### Change in volume per atom and distance to the site's neighbours for a set of point defects in crystals that contain gallium

The table below lists the change in volume per atom and distance to the site's neighbours of 11 point defects in crystals that contain gallium, calculated with r2SCAN in VASP 6.6.1.

```
crystal      crystal structure                      defect  change in volume (%)  mean distance to neighbours (Å)
GaIn3P4                  P-43m                    12.5% Te                   5.8                            2.821
KGa3                      F222  Pb-doped, cell of 24 atoms                   4.2                            2.926
GaIn4As5                  Imm2                      20% Sn                   4.2                            2.842
GaIn3N4                   P3m1  Si-doped, cell of 32 atoms                   3.9                            2.433
AlGa3S6                     R3  Sn-doped, cell of 30 atoms                   2.8                            2.635
GaInAs2                     Cm                      25% Ge                   1.9                            2.521
Ga3In2As5                  R3m  Pb-doped, cell of 30 atoms                   1.9                            2.728
GaIn2N3                   P3m1  Sn-doped, cell of 24 atoms                   0.6                            2.091
Ga4In2As3N3                 Cm                     11.1% S                   0.0                            2.524
AlGa2SbAs2                P3m1                      25% Zn                  -1.0                            2.579
GaBSb2                     R3m                    12.5% Ge                  -3.9                            2.321
```

In most cases, the crystal with the larger change in volume per atom also has the larger distance to the site's neighbours. An example that does not fit is Si-doped GaIn3N4, whose change in volume per atom (3.9 %) is larger than that of AlGa2SbAs2 with 25% Zn (-1.0 %), although its distance to the site's neighbours (2.433 Å) is smaller than that of AlGa2SbAs2 with 25% Zn (2.579 Å). Averaged over the 3 crystals that contain nitrogen, the distance to the site's neighbours is 2.349 Å. For the rest it is 2.672 Å. Of all entries, Pb-doped KGa3 has the largest distance to the site's neighbours (2.926 Å), while Sn-doped GaIn2N3 has the smallest (2.091 Å).